Point defects in crystals that contain antimony: distance to the site's neighbours and change in volume per atom

For 14 point defects in crystals that contain antimony, the distance to the site's neighbours and change in volume per atom were calculated in Quantum ESPRESSO 7.5 at the PBEsol level and are listed in the table.

| crystal | crystal structure | defect | mean distance to neighbours (Å) | change in volume (%) |
|---|---|---|---|---|
| Ta3SbO10 | Pmm2 | 5% F | 2.03 | 1.752 |
| Sr2SbF | P4/mmm | 12.5% O | 2.41 | −0.336 |
| NiSbS | P2_13 | As-doped, cell of 24 atoms | 2.42 | −1.462 |
| Zr3Ni3Sb4 | I-43d | 12.5% Sn | 2.52 | 0.229 |
| GaInSbP | Pmm2 | 25% Ge | 2.53 | −3.312 |
| PdSb2 | Pa-3 | 12.5% Ge | 2.61 | −2.359 |
| Ga2In3Sb5 | Cm | Zn-doped, cell of 30 atoms | 2.62 | −0.616 |
| GaIn2SbAs2 | P3m1 | Hg-doped, cell of 24 atoms | 2.65 | 0.861 |
| ScNiSb | half-Heusler | 25% Ag | 2.74 | 5.297 |
| Al2GaSb3 | P3m1 | Hg-doped, cell of 36 atoms | 2.76 | 0.672 |
| LiZnSb | P6_3mc | 25% S | 2.79 | −5.076 |
| Y3Au3Sb4 | I-43d | 16.7% Hg | 2.96 | 1.555 |
| Zr5Sb4 | P6_3/mcm | 10% Hf | 2.97 | −0.208 |
| CsHgSb | P6_3/mmc | Te-doped, cell of 24 atoms | 2.97 | 0.447 |

Of all entries, ScNiSb with 25% Ag reaches the largest change in volume per atom with 5.297 %, while LiZnSb with 25% S stays at −5.076 %, the smallest value listed. Knowing the distance to the site's neighbours of a crystal in this table says little about its change in volume per atom. Close in distance to the site's neighbours (2.74 Å against 2.76 Å), ScNiSb with 25% Ag and Hg-doped Al2GaSb3 still differ clearly in change in volume per atom (5.297 % against 0.672 %).